Band gaps in crystals that contain tellurium

The table lists the band gaps of 15 crystals that contain tellurium, calculated with G0W0@LDA in ABINIT 10.8.3. The calculations start from structures that had already been relaxed with PBEsol. The mean atomic masses were not computed but derived from the formulas.

```
crystal      structure  band gap (eV)  mean atomic mass (u)
PbTe         rock salt           0.92                167.40
PbTe          P6_3/mmc           1.33                167.40
HgTe            P3_121           0.63                164.09
HgTe            P3_221           0.68                164.09
Cs2HgTe        Heusler           2.67                148.50
Pb2TeS            R-3m           0.71                143.51
ZnCdTe2          P-4m2           1.54                108.25
ZnTe            P6_422           0.95                 96.49
TiPbTeO2          P4mm           1.07                 82.93
MgTe          wurtzite           3.58                 75.95
Zn2TeS           P-4m2           1.68                 72.60
Sr3TeO2          P-3m1           0.98                 70.41
K2Te      antifluorite           3.63                 68.60
K3TeF            Pm-3m           3.99                 52.78
Li2Te     antifluorite           3.63                 47.16
```

K3TeF has the largest band gap in the table (3.99 eV), and HgTe (P3_121) has the smallest band gap (0.63 eV). Band gap and mean atomic mass mostly change in opposite directions, with larger band gaps going along with lower mean atomic masses.

The trend does not always hold. Cs2HgTe has a larger band gap than Sr3TeO2 (2.67 eV against 0.98 eV), yet its mean atomic mass is higher: 148.50 u compared with 70.41 u. The 4 crystals that contain lead have a mean band gap of 1.01 eV, the others one of 2.18 eV.